The following table gives calculated values for 16 films with (010) faces: the electron affinity, ionisation energy, minimum direct gap and surface energy, obtained with PBEsol in GPAW.

| crystal | crystal structure | film | electron affinity (eV) | ionisation energy (eV) | minimum direct gap (eV) | surface energy (J/m²) |
|---|---|---|---|---|---|---|
| RbYCdAs2(010) | Cmc2_1 | 15.0 Å | 3.1 | 3.489 | 0.384 | 0.93 |
| RbTlTe(010) | Pnma | 7.7 Å | 2.8 | 3.869 | 1.060 | 0.21 |
| GaIn2BiSb2(010) | Imm2 | 9.2 Å | 4.1 | 4.323 | 0.269 | 0.44 |
| InI(010) | Cmcm | 12.5 Å | 3.3 | 4.523 | 1.424 | 0.14 |
| Al2CdSnSb4(010) | Cm | 11.2 Å | 4.4 | 4.745 | 0.420 | 0.52 |
| Sc2GeTe2Se2(010) | Imm2 | 8.6 Å | 4.2 | 4.775 | 0.694 | 0.36 |
| NaSc2AgO4(010) | C2/m | 8.0 Å | 2.2 | 4.777 | 2.751 | 1.23 |
| MgZnO2(010) | C2/m | 7.5 Å | 4.0 | 4.829 | 0.896 | 1.95 |
| Ag2GeTeS2(010) | Imm2 | 11.9 Å | 4.7 | 4.883 | 0.150 | 0.27 |
| AlBN2(010) | Cm | 6.7 Å | 2.8 | 4.907 | 2.080 | 2.14 |
| Li2ScBiS4(010) | C2/m | 5.7 Å | 4.3 | 4.970 | 0.720 | 0.90 |
| Al2InAs2P(010) | Cm | 8.1 Å | 4.2 | 5.353 | 1.436 | 0.74 |
| Na2CdSnSe4(010) | C2/m | 8.0 Å | 3.9 | 5.428 | 1.514 | 0.26 |
| BaCSNCl(010) | P2_1/m | 9.2 Å | 1.8 | 5.715 | 4.020 | 0.28 |
| NaAgH2F4(010) | C2/m | 3.5 Å | 3.0 | 6.165 | 3.193 | 0.18 |
| YNbO4(010) | C2/c | 10.9 Å | 3.7 | 7.114 | 3.408 | 1.31 |

The minimum direct gap mostly follows the ionisation energy: crystals with a higher ionisation energy generally show a larger minimum direct gap. Compare Ag2GeTeS2(010) with RbTlTe(010): the ionisation energy is higher for Ag2GeTeS2(010) (4.883 eV) than for RbTlTe(010) (3.869 eV), while the minimum direct gap of Ag2GeTeS2(010) (0.150 eV) is smaller than that of RbTlTe(010) (1.060 eV). This is an exception to the tendency. With 7.114 eV, the ionisation energy of YNbO4(010) is the highest in the table. The ionisation energy of RbYCdAs2(010), 3.489 eV, is the lowest.